Results for crystals of four elements: volume per atom and minimum direct gap

For 16 crystals of four elements, the volume per atom and minimum direct gap were calculated with r2SCAN using VASP 6.6.1, and the results are given below.

```
crystal             volume per atom (Å³)  minimum direct gap (eV)
CsPbBrCl2 (P4/mmm)                 38.33                    2.128
AlGaSbAs (Pmm2)                    25.94                    0.660
Zr2HfPb3S9 (P3m1)                  25.91                    1.246
Zn2Sn2As3P (C2)                    24.58                    0.532
Ga3In2As4P (R3m)                   24.50                    0.383
PtSnSeS3 (Ima2)                    23.07                    1.000
ZrTiSn2S8 (C2/m)                   22.93                    0.512
AgHgPS3 (Cc)                       22.09                    1.589
ScZn2Se3F (P-6m2)                  17.59                    1.627
Ba2YTaO6 (P4/mmm)                  15.25                    1.028
La2YAlO6 (P-6m2)                   15.17                    4.191
BaTiPb2O6 (P4mm)                   14.72                    1.326
BaZr2SnO6 (I-42m)                  14.37                    3.034
CaHf2SnO6 (P4/mmm)                 13.63                    3.266
MgZnSi2O6 (C2/c)                   10.86                    4.868
NaZnBO3 (C2/c)                     10.03                    3.756
```

- CsPbBrCl2 had the largest volume per atom in the table (38.33 Å³), and NaZnBO3 had the smallest volume per atom (10.03 Å³).
- As a tendency, the volume per atom was smaller for crystals with a larger minimum direct gap.
- Against this tendency, the volume per atom of CsPbBrCl2 (38.33 Å³) was larger than that of ZrTiSn2S8 (22.93 Å³), even though its minimum direct gap was larger (2.128 eV against 0.512 eV).
- The mean volume per atom was 13.43 Å³ for the 7 crystals that contain oxygen, and 24.99 Å³ for the rest.